Table of outward shift of the neighbours and defect formation energy for titanium vacancies in crystals that contain silicon

Below are the outward shift of the neighbours and defect formation energy of 15 titanium vacancies in crystals that contain silicon. They were calculated, not measured. The method was MACE-MPA-0, and the program was MACE.

```
crystal	crystal structure	defect	mean outward shift of neighbours (Å)	defect formation energy (eV)
Ti4Si3Ge	Fmmm	Ti vacancy (site 1 of 2), cell of 31 atoms	-0.07	1.4
Ti3TaSi4	Pmmm	Ti vacancy (site 3 of 3), cell of 31 atoms	-0.11	1.7
TiPdSi2	Pmc2_1	Ti vacancy, cell of 31 atoms	-0.11	1.9
TiNbSiGe	Cm	Ti vacancy, cell of 31 atoms	-0.05	2.0
TiCoNiSi6	P3m1	Ti vacancy, cell of 35 atoms	-0.08	2.8
Ti2NiPtSi2	Pmc2_1	Ti vacancy (next to 4 Ni, 2 Pt, 5 Si and 4 Ti), cell of 23 atoms	-0.03	2.9
HfTi7Si8	Pm	Ti vacancy (site 6 of 7), cell of 31 atoms	-0.08	3.1
TiSi2	Cmcm	Ti vacancy, cell of 29 atoms	-0.11	3.2
Ti3MoSi8	C222	Ti vacancy (site 2 of 2), cell of 35 atoms	-0.03	3.2
Ti4Ni3IrSi4	Pm	Ti vacancy (next to 2 Ir, 4 Ni and 5 Si), cell of 23 atoms	-0.03	3.4
TiNbSi4	F222	Ti vacancy, cell of 35 atoms	-0.03	3.6
TiSiC2	P6_3mc	Ti vacancy, cell of 31 atoms	0.12	5.5
TiSiO4	C2/m	Ti vacancy, cell of 35 atoms	0.23	10.9
Ti2SiGeO8	Immm	Ti vacancy, cell of 35 atoms	0.08	13.5
TiSi2O6	C222	Ti vacancy, cell of 35 atoms	-0.04	16.6
```

The defect formation energy ranges from 1.4 eV for the Ti vacancy in Ti4Si3Ge to 16.6 eV for the Ti vacancy in TiSi2O6. Where the defect formation energy is higher, the outward shift of the neighbours is mostly larger too. The Ti vacancy in TiSi2 does not fit this pattern when set beside the Ti vacancy in TiNbSiGe. Its defect formation energy is higher, 3.2 eV against 2.0 eV. Its outward shift of the neighbours is smaller, −0.11 Å against −0.05 Å. Defect charge: neutral. Reference for exchanged atoms: the pure elements.